## Distance to the site's neighbours and substitution energy computed for boron-doped crystals

Values of distance to the site's neighbours and substitution energy for 13 boron-doped crystals follow. They were calculated with SevenNet-l3i5 in SevenNet.

| crystal | crystal structure | defect | mean distance to neighbours (Å) | substitution energy (eV) |
|---|---|---|---|---|
| SiC | Pmm2 | B-doped, cell of 48 atoms | 1.703 | -1.782 |
| ScZnInO4 | R3m | B-doped, cell of 28 atoms | 1.514 | -0.571 |
| Hf2HC | R-3m | B-doped, cell of 28 atoms | 2.332 | 0.741 |
| SiGe2Pb | P-4m2 | B-doped, cell of 32 atoms | 2.103 | 0.846 |
| TaNb2CN2 | C2 | B-doped, +2.4% biaxial strain in the (100) plane, cell of 24 atoms | 2.301 | 0.850 |
| Hf3TaC4 | R-3m | B-doped, cell of 32 atoms | 2.344 | 0.903 |
| Ge3Sn | R3m | B-doped, cell of 28 atoms | 2.244 | 0.946 |
| GaP | zinc blende | B-doped, cell of 54 atoms | 2.031 | 1.201 |
| SiGe3 | P3m1 | B-doped, cell of 32 atoms | 2.114 | 1.221 |
| Si5SnC6 | P3m1 | B-doped, cell of 36 atoms | 2.027 | 1.382 |
| ZrTiN2 | P2/m | B-doped, cell of 32 atoms | 2.265 | 1.862 |
| TiN | I4/mmm | B-doped, −1% biaxial strain in the (001) plane, cell of 32 atoms | 2.127 | 3.191 |
| TiSiO4 | C2 | B-doped, cell of 36 atoms | 1.455 | 3.259 |

Of all entries, B-doped Hf3TaC4 has the largest distance to the site's neighbours and B-doped TiSiO4 the smallest distance to the site's neighbours, at 2.344 Å and 1.455 Å. No clear link between distance to the site's neighbours and substitution energy appears in these data. For the 5 crystals that contain silicon, the distance to the site's neighbours averages 1.880 Å. The remaining crystals average 2.145 Å. Only neutral defects are considered, and atoms are exchanged with the pure elements.